The table lists elastic constant C12 and elastic constant C11 for 6 crystals of space group P3m1. All values were calculated with PET-OMAD-S in UPET.

```
crystal     C12 (GPa)  C11 (GPa)
LuCuS2             55        118
Zn3BeS4            57        128
Si5Ge2SnC4         78        200
MgGeN2            110        235
MgAl2GeC          110        130
Ti2TaW3           170        278
```

Of the crystals in the table, Ti2TaW3 has the highest elastic constant C11, at 278 GPa. The lowest elastic constant C11 belongs to LuCuS2, at 118 GPa. The table shows a tendency. As the elastic constant C11 grows, the elastic constant C12 mostly grows as well. Compare Si5Ge2SnC4 with MgAl2GeC. The elastic constant C11 of Si5Ge2SnC4 is higher: 200 GPa against 130 GPa. The elastic constant C12 of Si5Ge2SnC4 is lower: 78 GPa against 110 GPa. The elastic constant C11 hardly separates Zn3BeS4 (128 GPa) from MgAl2GeC (130 GPa). The elastic constant C12 does, at 57 GPa against 110 GPa.